### Films with (001) faces that contain oxygen: calculated surface energy and mean nearest-neighbour distance

For 7 films with (001) faces that contain oxygen I computed surface energy and mean nearest-neighbour distance at the SevenNet-l3i5+D3(BJ) level in SevenNet 0.13.0. The table gives the values.

| crystal | crystal structure | film | surface energy (J/m²) | mean nearest-neighbour distance (Å) |
|---|---|---|---|---|
| Ag2CO3(001) | P2_1/m | 4.9 Å | 0.54 | 1.5639 |
| BaLa2HfO6(001) | P2_1/c | 13.1 Å | 1.20 | 2.1876 |
| MgO(001) | rock salt | 6.2 Å | 1.32 | 2.1025 |
| ZrTiO4(001) | C2/m | 14.4 Å | 1.34 | 1.9328 |
| NbInO4(001) | P2/c | 10.4 Å | 1.39 | 1.9574 |
| ScAlO3(001) | C2/m | 5.8 Å | 1.60 | 1.8090 |
| TiO2(001) | P4_2/mnm | 4.5 Å | 2.19 | 1.8711 |

In this table, knowing the surface energy of a crystal tells me little about its mean nearest-neighbour distance.